## Table of maximum atomic spin moment and maximum gap near the Fermi level for point defects in crystals that contain oxygen

r2SCAN calculations in VASP supplied the maximum atomic spin moment and maximum gap near the Fermi level of the 7 point defects in crystals that contain oxygen in the following table. The crystal structures had been relaxed beforehand with PBE.

\begin{tabular}{lrrrr}
\hline
crystal & crystal structure & defect & max. spin moment of an atom (μB) & max. gap near the Fermi level (eV) \\
\hline
In2O3 & Ia-3 & In vacancy (site 1 of 2), cell of 39 atoms & 0.479 & 1.160 \\
Li2MgMn3O8 & R-3m & Li-on-Mn antisite, cell of 28 atoms & 2.898 & 1.112 \\
CaCu2O2 & I4\_1/amd & 12.5\% N & 0.176 & 1.342 \\
HfSiGe2Sn4O16 & Fmmm & Sn vacancy (site 2 of 2), cell of 23 atoms & 0.447 & 1.607 \\
Cd2SeSO8 & Pm & Ag-doped, cell of 24 atoms & 0.483 & 1.689 \\
AlInCu2O4 & Pnnm & In vacancy, cell of 31 atoms & 0.304 & 0.879 \\
YTaO4 & P2/c & Ta interstitial, cell of 25 atoms & 0.351 & 2.812 \\
\hline
\end{tabular}

The maximum atomic spin moment ranges from 0.176 μB for CaCu2O2 with 12.5% N to 2.898 μB for the Li-on-Mn antisite in Li2MgMn3O8. As far as this table goes, the maximum gap near the Fermi level does not follow the maximum atomic spin moment in any clear way.